**Results for films with (010) faces: work function and density of states near the Fermi level**

Here you'll find 9 films with (010) faces. For each, the work function and density of states near the Fermi level were calculated with SCAN in GPAW. The crystal structures were relaxed with PBEsol before these calculations.

| crystal | crystal structure | film | work function (eV) | DOS within 0.2 eV of the Fermi level (states/eV per atom) |
|---|---|---|---|---|
| PtIrSi2(010) | P2_1/m | 7.1 Å | 5.011 | 0.4 |
| TaNb(010) | – | 14 Å, Nb at the surface | 4.715 | 1.2 |
| TiSi2(010) | Fddd | 10.2 Å | 4.700 | 0.5 |
| Nb2AsP(010) | Imm2 | 8.5 Å | 4.651 | 0.7 |
| HfTa3Nb2(010) | – | 14 Å, Hf at the surface | 4.639 | 1.4 |
| Si3Ge4C(010) | Cm | 7.5 Å | 4.638 | 0.1 |
| Ti2TaSi3(010) | – | 12 Å, Ta at the surface | 3.877 | 0.6 |
| Li2Ga(010) | Cmcm | 18.7 Å | 3.717 | 0.3 |
| TiSi(010) | – | 12 Å, Ti at the surface | 3.628 | 0.6 |

There is no clear connection between the density of states near the Fermi level and the work function for these crystals. Among these, HfTa3Nb2(010) has the highest density of states near the Fermi level (1.4 states/eV per atom) and Si3Ge4C(010) has the lowest density of states near the Fermi level (0.1 states/eV per atom). The 3 crystals that contain niobium have a mean density of states near the Fermi level of 1.1 states/eV per atom, the others one of 0.4 states/eV per atom.